# Summary of change in volume per atom and distance to the site's neighbours across point defects in crystals that contain germanium

Below are 11 point defects in crystals that contain germanium with their change in volume per atom and distance to the site's neighbours. All values were calculated with PBE in CP2K.

```
crystal     crystal structure                                              defect  change in volume (%)  mean distance to neighbours (Å)
HfTiSi2Ge2               F222                                             16.7% W                  -1.6                           2.7650
Si9Ge7                   P3m1                                            4.76% As                   0.2                           2.4877
SiGe15                     Pm                                             6.67% P                  -0.4                           2.4582
SiGe3                      Cm                          Al-doped, cell of 24 atoms                   0.5                           2.4600
Si5Ge                  Cmc2_1                                               25% P                  -1.3                           2.3483
Ge                   P6_3/mmc  2.08% Al, +2.4% biaxial strain in the (0001) plane                   0.3                           2.5015
Pt2SiGe                P2_1/m                                            12.5% Zn                   1.4                           2.7761
GeSn                 wurtzite                          As-doped, cell of 48 atoms                   0.5                           2.7602
Si3Ge2C                  Imm2   16.7% Ga, +1.6% biaxial strain in the (001) plane                   2.1                           2.2489
Ti2V2Si7Ge                 C2                                            7.14% Cu                   0.6                           2.6136
Ge4Sn                    C2/m                                             4.17% P                   0.1                           2.5343
```

I can't see any clear relation between distance to the site's neighbours and change in volume per atom in this table. The change in volume per atom is largest for Si3Ge2C with 16.7% Ga, at 2.1 %, and smallest for HfTiSi2Ge2 with 16.7% W, at -1.6 %. Compare HfTiSi2Ge2 with 16.7% W and As-doped GeSn: nearly equal in distance to the site's neighbours (2.7650 Å, 2.7602 Å), yet clearly apart in change in volume per atom (-1.6 %, 0.5 %).